### Films that contain oxygen: mean nearest-neighbour distance and surface energy

Calculations with rigid-ion Morse, run in LAMMPS, supplied the mean nearest-neighbour distance and surface energy of the 9 films that contain oxygen collected in the table below.

```
crystal      crystal structure    film  mean nearest-neighbour distance (Å)  surface energy (J/m²)
CoO(001)             rock salt  12.5 Å                                 2.12                    1.0
SrO(001)             rock salt  15.4 Å                                 2.57                    0.6
MgZnO2(010)               Cmmm   7.8 Å                                 1.90                    2.9
ZnO(110)           zinc blende  11.3 Å                                 1.93                    1.3
MgO(10-10)            wurtzite   5.7 Å                                 1.93                    1.2
SiGeO4(010)               Cmmm  15.5 Å                                 1.79                    1.9
BaGeO3(001)         P2_12_12_1  19.3 Å                                 1.89                    0.5
CaTiO3(001)               Pnma  10.7 Å                                 1.99                    1.7
Cu2O(111)                Pn-3m   7.2 Å                                 1.84                    0.7
```

The surface energy spans a range from 0.5 J/m² for BaGeO3(001) up to 2.9 J/m² for MgZnO2(010). Knowing the surface energy of a crystal here says little about its mean nearest-neighbour distance, as the two do not follow each other in any clear way.